Calculated values of the density, volume per atom and formation energy follow for 9 crystals that contain indium. The method is PET-MAD-S 1.6, and the program is UPET. The column of mean atomic mass is derived from the formula and is not a result of the calculations.

```json
[
  {"crystal": "Ga2InN3", "structure": "I4/mmm", "density (g/cm³)": 7.762, "volume per atom (Å³)": 10.56, "formation energy (eV/atom)": -0.033, "mean atomic mass (u)": 49},
  {"crystal": "Sc2AlInN4", "structure": "P2/m", "density (g/cm³)": 5.486, "volume per atom (Å³)": 10.89, "formation energy (eV/atom)": -1.377, "mean atomic mass (u)": 36},
  {"crystal": "GaIn5N6", "structure": "Cm", "density (g/cm³)": 6.797, "volume per atom (Å³)": 14.82, "formation energy (eV/atom)": -0.186, "mean atomic mass (u)": 61},
  {"crystal": "In6PN5", "structure": "P3m1", "density (g/cm³)": 6.445, "volume per atom (Å³)": 16.96, "formation energy (eV/atom)": -0.083, "mean atomic mass (u)": 66},
  {"crystal": "Ga3In4P7", "structure": "R3m", "density (g/cm³)": 4.497, "volume per atom (Å³)": 23.35, "formation energy (eV/atom)": -0.402, "mean atomic mass (u)": 63},
  {"crystal": "NaInCl4", "structure": "R-3m", "density (g/cm³)": 3.221, "volume per atom (Å³)": 24.02, "formation energy (eV/atom)": -1.450, "mean atomic mass (u)": 47},
  {"crystal": "BaSrIn6", "structure": "Fm-3m", "density (g/cm³)": 6.418, "volume per atom (Å³)": 29.55, "formation energy (eV/atom)": -0.370, "mean atomic mass (u)": 114},
  {"crystal": "Ga3In2Sb5", "structure": "R3m", "density (g/cm³)": 5.548, "volume per atom (Å³)": 31.36, "formation energy (eV/atom)": -0.216, "mean atomic mass (u)": 105},
  {"crystal": "In7Sb6As", "structure": "R3m", "density (g/cm³)": 5.617, "volume per atom (Å³)": 33.98, "formation energy (eV/atom)": -0.248, "mean atomic mass (u)": 115}
]
```

The density and the formation energy tend to rise together. Compare BaSrIn6 with Ga3In2Sb5: the density is 6.418 g/cm³ and 5.548 g/cm³, so BaSrIn6 has the higher density. The formation energy of BaSrIn6 (-0.370 eV/atom) is nevertheless lower than that of Ga3In2Sb5 (-0.216 eV/atom). In the table, Ga2InN3 has the highest formation energy, at -0.033 eV/atom, and NaInCl4 has the lowest formation energy, at -1.450 eV/atom. The density is almost equal for Sc2AlInN4 and Ga3In2Sb5, at 5.486 g/cm³ and 5.548 g/cm³. Their formation energy differs clearly: -1.377 eV/atom against -0.216 eV/atom. Mean formation energy: -0.209 eV/atom for the 4 crystals that contain gallium, -0.706 eV/atom for the rest.